Shear modulus, bulk modulus, volume per atom and maximum zone-centre phonon frequency without LO shift calculated for crystals of space group F-43m

We calculated the shear modulus, bulk modulus, volume per atom and maximum zone-centre phonon frequency without LO shift of 18 crystals of space group F-43m with MACE-MPA-0 in MACE. The table gives the values.

| crystal | shear modulus (GPa) | bulk modulus (GPa) | volume per atom (Å³) | max. phonon at Γ, no LO shift (cm⁻¹) |
|---|---|---|---|---|
| TaCo4W | 90 | 244.0 | 12.4 | 344 |
| Co4WMo | 102 | 226.3 | 12.0 | 325 |
| CsRbAgAsCl6 | 8 | 24.1 | 29.4 | 258 |
| MgZnAl4O8 | 99 | 191.9 | 9.7 | 727 |
| Zn4TeO7 | 35 | 116.4 | 13.8 | 624 |
| FeCo4CuS8 | 58 | 131.4 | 14.6 | 380 |
| TiAlCuPt | 37 | 164.0 | 14.6 | 267 |
| CuRh2P2I2 | 9 | 50.6 | 22.1 | 305 |
| NaLiMn4S8 | 15 | 55.6 | 18.4 | 380 |
| FeNi4CuS8 | 48 | 109.6 | 15.2 | 375 |
| TiCo4W | 81 | 208.6 | 12.2 | 356 |
| MgAl4PbO8 | 49 | 159.5 | 11.0 | 781 |
| BaPbSO6 | 14 | 31.8 | 16.8 | 645 |
| LiMgAuSn | 13 | 61.3 | 18.7 | 278 |
| CaYMg4 | 24 | 35.4 | 27.1 | 290 |
| TaNbCo4 | 77 | 240.5 | 12.8 | 324 |
| LaNbAlPbO6 | 59 | 190.7 | 12.4 | 733 |
| KBaNbPbO6 | 73 | 126.3 | 15.0 | 730 |

The bulk modulus ranged from 24.1 GPa for CsRbAgAsCl6 to 244.0 GPa for TaCo4W, so these two crystals had the lowest and the highest bulk modulus in the set. The shear modulus and the bulk modulus mostly rose together: crystals with a higher shear modulus generally showed a higher bulk modulus. Against this tendency, MgZnAl4O8 had a higher shear modulus than TaNbCo4 (99 GPa against 77 GPa) but a bulk modulus that was lower (191.9 GPa against 240.5 GPa). Splitting the table gave a mean bulk modulus of 226.3 GPa for the 3 crystals that contain tungsten and of 112.6 GPa for the rest.